### Formation energy and density of crystals that contain silicon

Each row gives one of 12 crystals that contain silicon. The columns hold the formation energy and density, as calculated with MACE-MPA-0 in MACE 0.3.16.

```
crystal             formation energy (eV/atom)  density (g/cm³)
Ti4Ni3PtSi4 (Pm)                         −0.89              6.8
PdSi (Pnma)                              −0.55              7.6
Pd8SiGe3 (Pmm2)                          −0.45             10.0
NiPdIr2Si2Ge2 (Pm)                       −0.43             10.5
V6PtSi (Pm-3)                            −0.43              8.2
Co2PdRuSi8 (Pmmm)                        −0.38              5.4
NbVSi2 (Pmmm)                            −0.29              5.7
TiCoSi2Ge2 (R3m)                         −0.28              5.5
TaSi4C5 (P3m1)                           −0.14              5.2
MnWSi2 (Amm2)                            −0.12              9.3
ZnSiTe3 (R3c)                             0.00              5.9
ZnSiBi2 (P4/mmm)                          0.37              8.7
```

The highest density here is 10.5 g/cm³, for NiPdIr2Si2Ge2. The lowest is 5.2 g/cm³, for TaSi4C5. These data show no clear trend of formation energy with density.